We report the electron affinity and ionisation energy of 14 sheets that contain sulfur. Each value was calculated with LDA, as implemented in GPAW. Structural relaxation had been carried out with PBE+D3(BJ) before the present calculations.

| crystal | form | electron affinity (eV) | ionisation energy (eV) |
|---|---|---|---|
| SnS2 | turned 180°, S over S | 5.5 | 6.79 |
| ZrHfS4 | single layer | 5.6 | 6.50 |
| Hf2TiSnS8 | single layer | 6.1 | 6.45 |
| TiSeS | single layer | 6.0 | 6.39 |
| GaInS2 | 2 layers | 4.9 | 6.28 |
| PtSnS4 | single layer | 5.2 | 6.25 |
| HfS3 | single layer | 5.2 | 6.06 |
| BiSbS3 | parallel, S over S | 5.4 | 6.03 |
| Sb2SeSI2 | single layer | 4.4 | 5.99 |
| In2SeS | single layer | 4.1 | 5.81 |
| Ga2SeS | 2 layers | 3.9 | 5.55 |
| PtS2 | 4 layers | 5.2 | 5.52 |
| MoS2 | 5 layers | 4.7 | 5.46 |
| SbAsTe2S | single layer | 4.3 | 5.12 |

The ionisation energy mostly increases together with the electron affinity. The trend does not hold for BiSbS3 and GaInS2. Although the electron affinity of BiSbS3 is larger (5.4 eV compared with 4.9 eV), its ionisation energy is lower, at 6.03 eV against 6.28 eV. The mean electron affinity is 5.6 eV among the 3 crystals that contain hafnium and 4.9 eV among the rest. The electron affinity is largest for Hf2TiSnS8 (6.1 eV) and smallest for Ga2SeS (3.9 eV).